Band gaps in crystals that contain hafnium

This table gives calculated values of the band gaps for 9 crystals that contain hafnium. The calculations were carried out with HSE03 in VASP. Before these calculations, the structures had been relaxed with PBEsol. While the other quantities were calculated, the mean atomic mass is obtained simply from the formula.

```
crystal             band gap (eV)  mean atomic mass (u)
HfWN2 (P3m1)                0.000                 97.59
ZrHf5N6 (P-3m1)             0.000                 88.98
HfTiSe4 (Pc)                0.728                 90.37
NaHfTiBiO6 (F-43m)          2.312                 55.43
CsRbHfI6 (F-43m)            2.740                128.70
ZrHfPb2O6 (P4/mmm)          3.271                 78.01
Hf3Si3N8 (P-6)              3.277                 52.27
Hf2SnPb3O9 (P4mm)           3.348                 82.75
HfTiO4 (Pmc2_1)             4.004                 48.39
```

Of the crystals listed, 4 contain oxygen. Their mean band gap is 3.234 eV, while the mean for all others is 1.349 eV. As a rule, though not without exceptions, the crystals whose mean atomic mass is higher are those whose band gap is smaller. Not every pair follows this rule. With 128.70 u against 88.98 u, CsRbHfI6 has a higher mean atomic mass than ZrHf5N6, but its band gap is larger: 2.740 eV compared with 0.000 eV.